Lattice parameter a, elastic constant C12 and Debye temperature, computed for crystals with the rock-salt structure

Calculations with PET-OMAD-S in UPET 0.3.1 gave the lattice parameter a, elastic constant C12 and Debye temperature of 7 crystals with the rock-salt structure shown in the table.

| crystal | a (Å) | C12 (GPa) | elastic Debye temperature (K) |
|---|---|---|---|
| HfP | 5.184 | 47.5 | 328.08 |
| TiP | 4.929 | 53.5 | 558.78 |
| ZrP | 5.233 | 41.7 | 411.63 |
| ZrS | 5.165 | 43.3 | 360.15 |
| KI | 7.006 | 4.4 | 123.49 |
| RbH | 5.933 | 7.5 | 202.24 |
| NaF | 4.648 | 20.1 | 475.89 |

Debye temperature: maximum 558.78 K for TiP, minimum 123.49 K for KI. Crystals with a higher Debye temperature tend to have a smaller lattice parameter a. TiP and NaF do not follow this tendency. The Debye temperature of TiP is higher (558.78 K vs. 475.89 K), yet its lattice parameter a is larger than that of NaF (4.929 Å vs. 4.648 Å).